Each row of the table corresponds to one of 6 point defects in crystals that contain tungsten and gives its defect formation energy and maximum gap near the Fermi level. The values were calculated with PBE using GPAW.

```
crystal	crystal structure	defect	defect formation energy (eV)	max. gap near the Fermi level (eV)
WMoS4	–	Mo-on-W antisite, sheet, cell of 36 atoms	-0.171	1.665
WTeSe	–	Te-on-Se antisite, sheet, cell of 36 atoms	0.619	1.361
WSeS	–	Se vacancy (site 3 of 3), sheet, cell of 26 atoms	2.511	1.176
W2MoS6	–	S vacancy (next to 2 Mo and 1 W), sheet, cell of 26 atoms	2.779	0.915
WS2	–	W-on-S antisite, sheet, cell of 36 atoms	9.237	0.708
WTeO6	R-3	W vacancy, +1% biaxial strain in the (0001) plane, cell of 31 atoms	17.416	0.349
```

The crystal that ranks first by maximum gap near the Fermi level ranks last by defect formation energy, and the same reversal holds for every other position in the table. Of all entries, the W vacancy in WTeO6 has the highest defect formation energy, at 17.416 eV, while the Mo-on-W antisite in WMoS4 has the lowest defect formation energy, at -0.171 eV.

Defect energies in this data set are for neutral defects, with atoms exchanged with the pure elements.